Each of the 9 sheets that contain lutetium below is given with its mean nearest-neighbour distance and band gap. These were calculated with PBEsol in GPAW.

```
crystal    mean nearest-neighbour distance (Å)  band gap (eV)
LuNbBr2N2                               2.2828           0.78
LuNbS6                                  2.3101           0.00
LuTaSe2S2                               2.5126           0.00
LuNbSe6                                 2.5840           0.00
NaLuAsCl                                2.7690           0.86
LuInAsCl                                2.7733           1.55
LuTlAsCl                                2.7933           1.68
LaLuGeI2                                3.0137           0.21
LaLuTe6                                 3.0960           0.00
```

The band gap and the mean nearest-neighbour distance show no clear relation here. Crystals that contain chlorine, 3 of them, have a mean band gap of 1.36 eV. The remaining ones have a mean of 0.17 eV.